Density of states near the Fermi level, maximum atomic spin moment and mean nearest-neighbour distance of crystals of space group P3m1 that contain copper

The following table collects the density of states near the Fermi level, maximum atomic spin moment and mean nearest-neighbour distance for 6 crystals of space group P3m1 that contain copper. Every entry comes from a calculation with r2SCAN in VASP.

| crystal | DOS within 0.2 eV of the Fermi level (states/eV per atom) | max. spin moment of an atom (μB) | mean nearest-neighbour distance (Å) |
|---|---|---|---|
| CoCuAgIr | 0.576 | 2.084 | 2.614 |
| CoCuRhIr | 0.630 | 2.139 | 2.578 |
| AlCoCuIr | 0.741 | 1.581 | 2.514 |
| CoNiCuIr | 0.755 | 2.048 | 2.493 |
| Co3Ni4Cu3 | 0.763 | 1.966 | 2.458 |
| Zn2CdCuO4 | 0.192 | 0.633 | 1.987 |

The largest maximum atomic spin moment in the table belongs to CoCuRhIr (2.139 μB). The smallest belongs to Zn2CdCuO4 (0.633 μB). In most rows, the maximum atomic spin moment is larger when the mean nearest-neighbour distance is larger. This is a tendency rather than a strict rule. An exception appears with CoCuAgIr and CoCuRhIr. Although CoCuAgIr has the larger mean nearest-neighbour distance (2.614 Å against 2.578 Å), its maximum atomic spin moment of 2.084 μB is smaller than the 2.139 μB of CoCuRhIr.